## Cobalt-doped crystals that contain platinum compared by distance to the site's neighbours and change in volume per atom

Here we have 6 cobalt-doped crystals that contain platinum. For each one, the distance to the site's neighbours and change in volume per atom were calculated with r2SCAN in VASP.

| crystal | crystal structure | defect | mean distance to neighbours (Å) | change in volume (%) |
|---|---|---|---|---|
| Ga2Pt | antifluorite | Co-doped, cell of 24 atoms | 2.42 | -2.0 |
| Al2Pt | antifluorite | Co-doped, cell of 24 atoms | 2.43 | -1.8 |
| PtSb2 | Pa-3 | Co-doped, cell of 24 atoms | 2.58 | -1.5 |
| Al3NiPt | P3m1 | Co-doped, cell of 30 atoms | 2.54 | -1.5 |
| Hg2Pt | P4/mmm | Co-doped, cell of 24 atoms | 2.79 | -1.1 |
| Ag3Pt | Cu3Au type | Co-doped, cell of 32 atoms | 2.84 | -0.5 |

Put the distance to the site's neighbours next to the change in volume per atom. Where the distance to the site's neighbours is larger, the change in volume per atom is mostly larger as well.